Calculated maximum zone-centre phonon frequency without LO shift, minimum optical phonon frequency and mean nearest-neighbour distance for crystals of space group Pmm2

The table below lists maximum zone-centre phonon frequency without LO shift, minimum optical phonon frequency and mean nearest-neighbour distance for 14 crystals of space group Pmm2, all calculated with SevenNet-0+D3(BJ) in SevenNet.

```
crystal	max. phonon at Γ, no LO shift (cm⁻¹)	min. optical phonon at Γ (cm⁻¹)	mean nearest-neighbour distance (Å)
AlInSbAs	311	69.44	2.577
Al2SbAs	336	41.63	2.526
AlGaSbAs	313	73.19	2.517
WMo3S8	419	29.63	2.404
LaBiO3	472	-156.78	2.314
TiSnN2Cl2	705	-159.55	2.218
ZrTiN2Cl2	590	-100.84	2.212
Sr2ZrHfO6	784	43.94	2.190
SrMgHfPbO6	756	-103.28	2.110
Ti2BrN2F	551	60.88	2.102
LaNbPb2O6	801	-121.46	2.095
KLiTa2O6	832	73.32	2.035
Zr2HfSiO8	720	-264.49	2.002
BC2N	1117	613.72	1.542
```

Mostly, the crystals with a higher maximum zone-centre phonon frequency without LO shift show a smaller mean nearest-neighbour distance. Compare TiSnN2Cl2 with Ti2BrN2F: TiSnN2Cl2 has the higher maximum zone-centre phonon frequency without LO shift, 705 cm⁻¹ against 551 cm⁻¹, while its mean nearest-neighbour distance of 2.218 Å is larger than the 2.102 Å of Ti2BrN2F. Mean maximum zone-centre phonon frequency without LO shift: 320 cm⁻¹ for the 3 crystals that contain arsenic, 704 cm⁻¹ for all the others. If you see a negative value among the phonon frequencies, it stands for an imaginary frequency. So the structure in this form is not stable.